For 19 crystals of two elements, we calculated the density of states near the Fermi level and density with rev-vdW-DF2, using VASP. The results are given below. Mean atomic masses are obtained from the formula and are not results of the calculations.

```
crystal     structure  mean atomic mass (u)  DOS within 0.2 eV of the Fermi level (states/eV per atom)  density (g/cm³)
CuO              Cmce                  39.8                                                      0.764             6.42
SnTe2          P6_3mc                 124.6                                                      0.585             6.59
WGe2           I4/mmm                 109.7                                                      0.297            11.94
MgGa3      Cu3Au type                  58.4                                                      0.357             5.26
PdTe2        P6_3/mmc                 120.5                                                      0.490             7.79
GaTe        NiAs type                  98.7                                                      0.289             6.34
Ga4P            P-43m                  62.0                                                      0.365             4.98
LaCd        CsCl type                 125.7                                                      1.348             7.04
GeC         NiAs type                  42.3                                                      0.285             6.55
Mg2Pd    antifluorite                  51.7                                                      0.323             4.17
CuPt7           Fm-3m                 178.6                                                      1.241            19.80
Ga4N            P-43m                  58.6                                                      0.466             5.79
PtTe             R-3m                 161.3                                                      0.487            11.56
BaGe2       CdI2 type                  94.2                                                      0.120             5.62
AlRu5           P-6m2                  88.7                                                      0.753            10.84
LaAl        CsCl type                  82.9                                                      0.413             5.08
Ca2N             R-3m                  31.4                                                      0.306             2.23
W2P3            P-6m2                  92.1                                                      0.248             9.74
InCu2        P6_3/mmc                  80.6                                                      0.193             8.81
```

Values of the density lie between 2.23 g/cm³, for Ca2N, and 19.80 g/cm³, for CuPt7. A higher mean atomic mass is, in most cases, accompanied by a higher density.

LaAl departs from this trend. Its mean atomic mass is higher than that of GeC (82.9 u against 42.3 u), yet its density is lower (5.08 g/cm³ against 6.55 g/cm³). Despite its heavier atoms, LaAl has the lower density. Its volume per atom is 27.1 Å³, compared with 10.7 Å³ for GeC. For the 3 crystals that contain copper, the mean density is 11.68 g/cm³. The remaining crystals average 6.97 g/cm³.